Table of densities of states near the Fermi level for crystals of space group I-42m

My calculations with HSE06 in the unnamed plane-wave code gave the densities of states near the Fermi level of the 6 crystals of space group I-42m shown in the table. All structures were taken from an earlier relaxation with r2SCAN. Unlike the other columns, the mean atomic mass comes from the formula and not from the calculations.

```
crystal    mean atomic mass (u)  DOS within 0.2 eV of the Fermi level (states/eV per atom)
Cu2PS4                    40.90                                                      0.730
SrLaTi2O6                 41.83                                                      0.235
SrLaZr2O6                 50.50                                                      0.266
SrLaNb2O6                 50.83                                                      0.283
Cu3SbSe4                  78.54                                                      0.059
Cu3SbTe4                 102.85                                                      0.116
```

Of all the crystals in the table, Cu2PS4 has the highest density of states near the Fermi level (0.730 states/eV per atom) and Cu3SbSe4 the lowest (0.059 states/eV per atom). There is a rough trend in the table. The crystals with a higher mean atomic mass usually have a lower density of states near the Fermi level. I noticed at least one case that does not fit. With 50.83 u, the mean atomic mass of SrLaNb2O6 is higher than the 41.83 u of SrLaTi2O6, but the density of states near the Fermi level of SrLaNb2O6 is higher, at 0.283 states/eV per atom against 0.235 states/eV per atom.